Young's modulus and lattice parameter a across crystals with the spinel structure

What follows are the calculated Young's modulus and lattice parameter a of 15 crystals with the spinel structure. The method was PBEsol, and the program was the unnamed code.

```
crystal   Young's modulus (GPa)    a (Å)
Cr2CdTe4                     54  11.4821
In2CdS4                      63  10.8496
Cr2CdSe4                     69  10.6756
MgCr2Se4                     65  10.6078
ZnIn2S4                      81  10.5827
Co2NiTe4                    110  10.4299
CaIn2O4                     107   9.2670
MgIn2O4                     156   8.9509
ZnIn2O4                     159   8.9226
In2CuO4                     107   8.9124
Sc2ZnO4                     199   8.6933
MnGa2O4                     170   8.4247
MgV2O4                      137   8.3446
MgCr2O4                     193   8.3282
TiCo2O4                     144   8.3066
```

Crystals with a larger lattice parameter a tend to have a lower Young's modulus. Sc2ZnO4 and TiCo2O4 break the pattern. The lattice parameter a of Sc2ZnO4, 8.6933 Å, is larger than the 8.3066 Å of TiCo2O4. Even so, its Young's modulus is higher: 199 GPa against 144 GPa.

ZnIn2O4 and MgV2O4 likewise do not fit. The lattice parameter a of ZnIn2O4 (8.9226 Å) is larger than that of MgV2O4 (8.3446 Å). The Young's modulus of ZnIn2O4 (159 GPa) is nevertheless higher than that of MgV2O4 (137 GPa). Split the table in two. The 9 crystals that contain oxygen average 152 GPa in Young's modulus, and the remaining ones average 74 GPa. Sc2ZnO4 has the highest Young's modulus in the table. The lowest belongs to Cr2CdTe4.